None of the values in this table are measured. The maximum zone-centre phonon frequency without LO shift and Young's modulus of these 15 crystals of four elements come from LDA calculations carried out in CP2K.

\begin{tabular}{lrr}
\hline
crystal & max. phonon at Γ, no LO shift (cm⁻¹) & Young's modulus (GPa) \\
\hline
CdCoSb2S2 (Pm) & 307 & 94 \\
GeSnTeSe (Pmm2) & 164 & 48 \\
AlBAsN (P-6m2) & 964 & 120 \\
GaIn3Sb2As2 (Pmm2) & 229 & 66 \\
In2BrClO2 (Pmm2) & 629 & 59 \\
GaInSeS (P6\_3mc) & 306 & 47 \\
Al2InBiAs2 (P3m1) & 337 & 61 \\
Al2CdSnO6 (P-3m1) & 839 & 123 \\
Ga2InBi2P (I-4m2) & 293 & 59 \\
ZnSnAsP (P3m1) & 326 & 89 \\
AlB3P2N2 (P-6m2) & 1170 & 101 \\
CdPb2Te2S (P-3m1) & 190 & 64 \\
AlGaSbAs (I2\_12\_12\_1) & 358 & 95 \\
GaInSbP (Pmm2) & 310 & 83 \\
ScInCu2O4 (C2/m) & 696 & 110 \\
\hline
\end{tabular}

Of all the crystals listed, Al2CdSnO6 has the highest Young's modulus (123 GPa) and GaInSeS the lowest (47 GPa). You will see that Young's modulus and maximum zone-centre phonon frequency without LO shift tend to rise together: where the Young's modulus is higher, the maximum zone-centre phonon frequency without LO shift is mostly higher as well.

A counterexample is CdCoSb2S2, which has a higher Young's modulus than In2BrClO2 (94 GPa against 59 GPa) and still a maximum zone-centre phonon frequency without LO shift that is lower (307 cm⁻¹ against 629 cm⁻¹). If we split the table, the 5 crystals that contain aluminium average 100 GPa in Young's modulus, and the rest average 72 GPa.